# Band gaps of crystals that contain hafnium

Calculations with PBE0 in VASP 6.6.1 give the band gaps of the 14 crystals that contain hafnium listed in the table below. The structures used here are not relaxed with the present method but had been relaxed earlier with PBE. One column stands apart: the mean atomic mass is fixed by the formula and is not a result of the calculations.

```
crystal,structure,mean atomic mass (u),band gap (eV)
HfSnO4,P-42_1m,60.20,4.80
Sr2HfTiO6,Amm2,49.76,5.00
HfSi2O6,C222,36.74,7.27
ZrHfO4,P-42_1m,55.62,6.11
BaSrHfTiO6,F-43m,54.73,4.61
Sr3HfTi2O9,P4/mmm,45.41,3.93
Ba2HfTiO6,Pmm2,59.70,4.57
Ba2ZrHfO6,Fm-3m,64.04,5.60
HfTi3O8,Immm,37.51,4.15
HfO2,I4_1/amd,70.16,6.80
HfSiO4,F-43m,45.10,7.03
Ca2ZrHfO6,P4mm,44.59,5.83
ZrHf3O8,Amm2,62.89,6.78
HfO2,P4_2/mnm,70.16,6.27
```

One looks in vain here for a clear link between the band gap and the mean atomic mass. Taking the 5 crystals that contain titanium on their own, we find a mean band gap of 4.45 eV. For the remaining crystals the mean is 6.28 eV.